Table of maximum shift of a host atom and defect formation energy for point defects in crystals that contain sulfur

For 7 point defects in crystals that contain sulfur, the maximum shift of a host atom and defect formation energy were calculated with MACE-MPA-0+D3(BJ), using MACE, and are listed below.

```
crystal,crystal structure,defect,max. shift of a host atom (Å),defect formation energy (eV)
Ag3AsS3,R3c,"As interstitial, cell of 29 atoms",1.5,0.838
Cd5Te2SeS2,R3m,"Te vacancy (site 1 of 2), cell of 29 atoms",0.7,2.025
Hf3SeS5,P3m1,"Hf interstitial, cell of 37 atoms",0.3,-1.843
WTeS,P-6m2,"Te vacancy, cell of 23 atoms",0.2,1.485
CdZnS2,P3m1,"Zn interstitial, cell of 37 atoms",0.2,1.939
MoSeS,P3m1,"Mo vacancy (site 1 of 4), cell of 35 atoms",0.1,4.326
WMo3S8,Pmm2,"S vacancy (site 3 of 4), cell of 23 atoms",0.1,3.184
```

Ordering the crystals by defect formation energy shows that the maximum shift of a host atom is generally smaller where the defect formation energy is higher. The tendency does not hold for the Te vacancy in Cd5Te2SeS2 compared with the Te vacancy in WTeS. Although the defect formation energy of the Te vacancy in Cd5Te2SeS2 is higher, at 2.025 eV against 1.485 eV, its maximum shift of a host atom of 0.7 Å is larger than the 0.2 Å of the Te vacancy in WTeS. The defect formation energy is highest for the Mo vacancy in MoSeS, at 4.326 eV, and lowest for the Hf interstitial in Hf3SeS5, at -1.843 eV. Only neutral defects are considered. Atoms removed or added are exchanged with the pure elements.